## Band gaps for crystals of space group C2/m

For 7 crystals of space group C2/m we ran PBEsol+D3(BJ) calculations in GPAW. The table shows the resulting band gaps. Structure relaxation was done beforehand, using PBEsol. The mean atomic mass does not come out of the calculations but follows from the chemical formula.

| crystal | band gap (eV) | mean atomic mass (u) |
|---|---|---|
| Li4BrCl3 | 5.470 | 27 |
| KHgO | 0.925 | 85 |
| KHgS | 1.023 | 91 |
| InAs | 0.000 | 95 |
| KHgSe | 0.696 | 106 |
| KHgTe | 0.455 | 122 |
| Bi | 0.000 | 209 |

On the whole, a higher mean atomic mass goes with a smaller band gap in this table. Expect some exceptions. An example that breaks the pattern: KHgTe (mean atomic mass 122 u, band gap 0.455 eV) and InAs (mean atomic mass 95 u, band gap 0.000 eV). Although the mean atomic mass of KHgTe is higher, its band gap is larger. Do not expect a monotonic group trend in band gap here. The series is KHgO 0.925 eV, KHgS 1.023 eV, KHgSe 0.696 eV, KHgTe 0.455 eV.